# Notes on surface energy and work function in films that contain aluminium

Calculated surface energy and work function for 17 films that contain aluminium (PBEsol, Quantum ESPRESSO).

```
crystal,crystal structure,film,surface energy (J/m²),work function (eV)
AlIr(110),CsCl type,10.6 Å,2.11,5.084
AlB2(11-20),P6/mmm,4.5 Å,2.46,5.030
TiAl2Ni3(11-20),P-3m1,4.1 Å,1.94,4.649
AlSb(100),Cmcm,8.2 Å,0.63,4.595
Al2NiCu(100),Imm2,4.1 Å,1.78,4.578
Al4CuRu(100),P2_1/m,12.4 Å,1.61,4.545
Al4Ni3(001),C2/m,13.5 Å,1.64,4.469
TiAl2Cu(100),Pmn2_1,6.2 Å,1.74,4.460
Al2Ga2PdGe(11-20),R3m,6.4 Å,0.94,4.434
TiAl4Co(010),Amm2,9.8 Å,1.73,4.284
Al12Mo(001),Im-3,3.8 Å,1.39,4.227
AlCo(001),P2_13,4.5 Å,2.16,4.190
Al7Cu(110),Pmmm,9.1 Å,0.97,4.114
YAl2Si2(11-20),P-3m1,8.4 Å,1.26,4.036
TiAl(001),C2/m,17.3 Å,2.49,3.853
SrAl2InSb(11-20),P3m1,6.8 Å,0.55,3.676
Zr2AlC(11-20),P6_3/mmc,4.9 Å,2.23,3.531
```

In this table the surface energy and the work function show no clear relation.